For 15 crystals that contain indium, the minimum direct gap and formation energy were calculated with LDA using GPAW, and the results are given in the following table. The column of mean atomic mass followed from the formula alone and was not part of the calculated results.

```
crystal            mean atomic mass (u)  minimum direct gap (eV)  formation energy (eV/atom)
Al2InAs3 (I-4m2)                   65.6                     1.01                     -0.3721
GaInP2 (P-4m2)                     61.6                     0.93                     -0.2904
Li2In2Se3S (C2)                    64.1                     1.63                     -0.8913
Ga3InP4 (P-4m2)                    56.0                     1.28                     -0.3340
In2SeS (P-6m2)                     85.2                     0.46                     -0.5405
NbInO4 (P2/c)                      45.3                     3.49                     -2.6297
In2S3 (Imm2)                       65.2                     0.66                     -0.6157
In3AsP2 (P6_3mc)                   80.2                     0.25                     -0.2103
GaInTe2 (P-6m2)                   109.9                     0.18                     -0.2830
Sc2AlIn3N6 (C2/m)                  45.4                     2.59                     -0.9520
Al2In2SbAs3 (Pm)                   78.8                     0.36                     -0.2641
Al3InP4 (I-42m)                    40.0                     1.57                     -0.5146
ScInN2 (I4_1/amd)                  46.9                     1.94                     -1.1021
ScInN2 (Pna2_1)                    46.9                     2.28                     -1.0613
In2Au2Se3S (C2)                   111.6                     0.68                     -0.2975
```

The table showed a tendency for the formation energy to be lower in crystals where the minimum direct gap was larger. Compared with In2S3, Ga3InP4 had a larger minimum direct gap, 1.28 eV against 0.66 eV, and yet a higher formation energy, -0.3340 eV/atom against -0.6157 eV/atom, contrary to the tendency. Of the crystals in the table, In3AsP2 had the highest formation energy, at -0.2103 eV/atom, and NbInO4 the lowest, at -2.6297 eV/atom.